For 7 point defects in crystals that contain hafnium, the change in volume per atom, distance to the site's neighbours and density of states near the Fermi level given here were calculated with PBEsol, using the unnamed plane-wave code.

| crystal | crystal structure | defect | change in volume (%) | mean distance to neighbours (Å) | DOS within 0.4 eV of the Fermi level (states/eV per atom) |
|---|---|---|---|---|---|
| HfCo2Sn | Heusler | Pd-doped, cell of 32 atoms | 1.17 | 2.7279 | 0.6 |
| HfC | rock salt | 3.7% F | 0.46 | 2.4339 | 0.2 |
| HfTiN2 | C2 | 11.1% Bi | 2.48 | 2.3272 | 0.4 |
| Zr2HfN3 | P-3m1 | C-doped, cell of 24 atoms | 0.67 | 2.2643 | 0.3 |
| ZrHfN2 | Pm | 8.33% C | 0.62 | 2.2581 | 0.3 |
| HfTaNb4N6 | Amm2 | O-doped, cell of 24 atoms | 0.31 | 2.2462 | 0.3 |
| ZrHfTi2N4 | Pmmm | Nb-doped, cell of 32 atoms | −0.84 | 2.1927 | 0.4 |

Where the change in volume per atom is larger, the distance to the site's neighbours is mostly larger as well. C-doped Zr2HfN3 goes against this trend. Its change in volume per atom is larger than that of HfC with 3.7% F, 0.67 % against 0.46 %. Yet its distance to the site's neighbours is smaller, 2.2643 Å against 2.4339 Å.